Results for chlorine vacancies: outward shift of the neighbours, defect formation energy and maximum shift of a host atom

This brief records the outward shift of the neighbours, defect formation energy and maximum shift of a host atom calculated for 8 chlorine vacancies. All values came from PBEsol calculations run in the unnamed plane-wave code.

```
crystal	crystal structure	defect	mean outward shift of neighbours (Å)	defect formation energy (eV)	max. shift of a host atom (Å)
K2BrClO6	R3m	Cl vacancy, cell of 69 atoms	-0.39	1.7	1.3
CaCl2O4	–	Cl vacancy, sheet, cell of 27 atoms	-0.37	1.0	0.7
InCl	Cmcm	Cl vacancy, cell of 23 atoms	-0.24	1.2	0.5
Cs2PtCl3F3	Fmm2	Cl vacancy (site 2 of 2), cell of 35 atoms	-0.07	2.1	0.2
La5Pb3Cl	P6_3/mcm	Cl vacancy, cell of 35 atoms	-0.06	4.1	0.1
Na6BrCl5	C2/m	Cl vacancy (site 1 of 3), cell of 35 atoms	0.01	4.5	0.0
Na6MnCl8	Fm-3m	Cl vacancy (5-fold site), cell of 29 atoms	0.01	4.1	0.1
ScCu2N2Cl	P-6m2	Cl vacancy, cell of 23 atoms	0.19	1.2	0.2
```

- The Cl vacancy in K2BrClO6 had the largest maximum shift of a host atom, at 1.3 Å, and the Cl vacancy in Na6BrCl5 the smallest, at 0.0 Å.
- Where the maximum shift of a host atom was larger, the defect formation energy was usually lower.
- An exception appeared between the Cl vacancy in K2BrClO6 and the Cl vacancy in InCl. The maximum shift of a host atom was 1.3 Å for the Cl vacancy in K2BrClO6 and 0.5 Å for the Cl vacancy in InCl, but the defect formation energy was 1.7 eV and 1.2 eV, so the defect formation energy of the Cl vacancy in K2BrClO6 was higher.

The defects were neutral, and their energies refer to atoms exchanged with the pure elements.